Crystals of the CsCl type: lattice parameter a, Fermi velocity and density of states near the Fermi level

The table below holds 7 crystals of the CsCl type. Its columns give the lattice parameter a, Fermi velocity and density of states near the Fermi level. The values come from calculations with r2SCAN+D3(BJ)-ATM in the unnamed plane-wave code.

```
crystal  a (Å)  mean Fermi velocity (×10⁵ m/s)  DOS within 0.2 eV of the Fermi level (states/eV per atom)
ZnAg      3.13                            15.3                                                       0.23
ThP       3.54                             5.2                                                       0.72
ThAs      3.64                             4.9                                                       0.77
ThSb      3.85                             4.4                                                       0.91
ThSn      3.86                             3.7                                                       1.60
ThBi      3.92                             4.1                                                       0.99
LaMg      3.95                             3.7                                                       1.00
```

The density of states near the Fermi level is highest for ThSn (1.60 states/eV per atom). It is lowest for ZnAg (0.23 states/eV per atom). A higher density of states near the Fermi level usually means a lower Fermi velocity in this table. The link is a tendency, not an exact one. Down one group, in the series ThP 0.72 states/eV per atom, ThAs 0.77 states/eV per atom, ThSb 0.91 states/eV per atom, ThBi 0.99 states/eV per atom, the density of states near the Fermi level increases steadily.